## Films that contain tin: work function and density of states near the Fermi level

For 6 films that contain tin, the table gives the work function and density of states near the Fermi level as calculated with PBE+D3 in GPAW. The structures used here are those relaxed with PBEsol.

| crystal | crystal structure | film | work function (eV) | DOS within 0.2 eV of the Fermi level (states/eV per atom) |
|---|---|---|---|---|
| Li2AuSn(110) | F-43m | 4.6 Å | 3.71 | 0.380 |
| SnP3(10-11) | R-3m | 5.4 Å | 4.00 | 0.259 |
| CuSn4(110) | Ccce | 11.1 Å | 4.03 | 0.453 |
| Ag3Sn(100) | Pmmn | 9.5 Å | 4.44 | 0.269 |
| Cd2SnTeSe2(11-20) | P-3m1 | 6.3 Å | 4.46 | 0.391 |
| SnGeSiC(11-20) | P3m1 | 5.6 Å | 4.81 | 0.341 |

The largest work function belongs to SnGeSiC(11-20) (4.81 eV), the smallest work function to Li2AuSn(110) (3.71 eV). No clear connection between the density of states near the Fermi level and the work function can be seen here.